Calculated distance to the site's neighbours and change in volume per atom for point defects in crystals that contain germanium

The table below lists distance to the site's neighbours and change in volume per atom for 15 point defects in crystals that contain germanium. All values were calculated with PBE in GPAW 26.7.0.

| crystal | crystal structure | defect | mean distance to neighbours (Å) | change in volume (%) |
|---|---|---|---|---|
| SiGe7 | Amm2 | Al-doped, cell of 32 atoms | 2.4817 | −0.09 |
| Si2GeC | P-4m2 | 25% Ga | 2.1867 | 1.91 |
| Si5Ge3SnC3 | Pm | 20% Al | 2.0602 | 0.47 |
| SiGe5 | Cm | 11.1% Ga, +1.5% biaxial strain in the (11-20) plane | 2.4937 | 0.00 |
| Ge4Sn | R3m | Sb-doped, cell of 30 atoms | 2.6865 | 0.74 |
| MgGeP2 | I-42d | Sb-doped, cell of 32 atoms | 2.6992 | 1.91 |
| Si5Ge | P2/m | As-doped, cell of 24 atoms | 2.4577 | −0.32 |
| SiGe | Amm2 | 25% Al, −1.2% biaxial strain in the (100) plane | 2.4499 | 1.66 |
| SiGe3 | P-3m1 | P-doped, cell of 32 atoms | 2.4674 | 0.35 |
| Ge | P6_3/mmc | P-doped, −2% biaxial strain in the (0001) plane, cell of 36 atoms | 2.4215 | −0.40 |
| Ge2SnTe2Se | P3m1 | Ga-doped, cell of 24 atoms | 2.9298 | −0.58 |
| Si2Ge5Sn | Cm | 5% In | 2.6478 | 1.33 |
| Si7GeC6 | Cm | 14.3% Al | 2.0581 | 2.25 |
| Si3Ge5 | P3m1 | Mn-doped, cell of 32 atoms | 2.4282 | 0.39 |
| CoGe | P2_13 | 12.5% Cu | 2.6711 | 1.93 |

The distance to the site's neighbours of Ga-doped Ge2SnTe2Se is the largest here, 2.9298 Å. The distance to the site's neighbours of Si7GeC6 with 14.3% Al is the smallest, 2.0581 Å. Change in volume per atom and distance to the site's neighbours don't seem to be related here in any clear way. Split the table by whether the crystals contain carbon. The 3 that do average 2.1017 Å in distance to the site's neighbours, the others 2.5695 Å. Si2GeC with 25% Ga and CoGe with 12.5% Cu have nearly the same change in volume per atom, 1.91 % and 1.93 %. Their distance to the site's neighbours differs clearly, 2.1867 Å against 2.6711 Å.